Calculated distance to the site's neighbours and change in volume per atom for point defects in crystals that contain antimony

Calculated values only: distance to the site's neighbours and change in volume per atom of 9 point defects in crystals that contain antimony, obtained with the unnamed code at the PBEsol level.

```
crystal	crystal structure	defect	mean distance to neighbours (Å)	change in volume (%)
Ga4CdSb4Se	R3m	I-doped, cell of 40 atoms	2.966	2.1
AlGa2InSb4	Pmm2	Sn-doped, −1.6% biaxial strain in the (001) plane, cell of 32 atoms	2.835	1.4
Zr3Ni3Sb4	I-43d	Au-doped, cell of 40 atoms	2.776	1.6
Al3Ga4Sb7	R3m	Mg-doped, cell of 42 atoms	2.752	0.7
InSb	wurtzite	S-doped, cell of 36 atoms	2.687	-1.0
MnCuSb	half-Heusler	Bi-doped, cell of 24 atoms	2.648	1.2
Ga2SbAs	P-4m2	12.5% Sn, +2.4% biaxial strain in the (001) plane	2.599	0.1
Al3In3SbAs3P2	P31m	Ga-doped, cell of 36 atoms	2.495	0.0
Ga2InSbAs2	Imm2	10% Si, −1% biaxial strain in the (001) plane	2.459	0.4
```

Crystals with a larger change in volume per atom mostly have a larger distance to the site's neighbours as well, though not in every case. Compare Ga2InSbAs2 with 10% Si with S-doped InSb. The change in volume per atom of Ga2InSbAs2 with 10% Si is 0.4 %, that of S-doped InSb -1.0 %, and yet the distance to the site's neighbours of Ga2InSbAs2 with 10% Si (2.459 Å) is smaller than that of S-doped InSb (2.687 Å). Of all entries, I-doped Ga4CdSb4Se has the largest distance to the site's neighbours (2.966 Å) and Ga2InSbAs2 with 10% Si the smallest (2.459 Å).